The table contains 13 point defects in crystals that contain silver together with their change in volume per atom and distance to the site's neighbours, which were calculated with PET-MAD-S 1.6+D3(BJ) in UPET 0.3.1.

| crystal | crystal structure | defect | change in volume (%) | mean distance to neighbours (Å) |
|---|---|---|---|---|
| NaAgBrCl | R3m | 25% Pb | 5.002 | 2.96 |
| LiIn2AgTe4 | I-4 | Na-doped, cell of 32 atoms | 1.952 | 2.91 |
| AgCl | rock salt | 12.5% Hg | 2.922 | 2.90 |
| MgAg2SnTe4 | I-42m | Zn-doped, cell of 40 atoms | −0.821 | 2.66 |
| AgI | rock salt | 12.5% S | −4.529 | 2.61 |
| Ag3PS4 | Pmn2_1 | Sb-doped, cell of 32 atoms | 2.438 | 2.52 |
| AlAgS2 | P3m1 | 11.1% Ge | 0.375 | 2.45 |
| Ga3AgAs2Se2 | P-4m2 | Al-doped, cell of 32 atoms | −0.072 | 2.43 |
| InAgSe2 | I-42d | 12.5% Ge | −1.139 | 2.41 |
| Cs2InAgCl6 | Fm-3m | Ga-doped, cell of 40 atoms | −1.561 | 2.39 |
| AgBiP2Se6 | R-3 | As-doped, cell of 40 atoms | −0.766 | 2.26 |
| Na2Al3AgO6 | C2/m | Pb-doped, cell of 48 atoms | 4.203 | 2.17 |
| AlAgO2 | P6_3/mmc | Tl-doped, cell of 32 atoms | 5.712 | 2.16 |

Across the table, the distance to the site's neighbours did not follow the change in volume per atom in any clear way. Of all the crystals in the table, Tl-doped AlAgO2 had the largest change in volume per atom (5.712 %), and AgI with 12.5% S had the smallest change in volume per atom (−4.529 %). Averaged over the 3 crystals that contain aluminium, the change in volume per atom was 3.430 %. For the other crystals it was 0.343 %.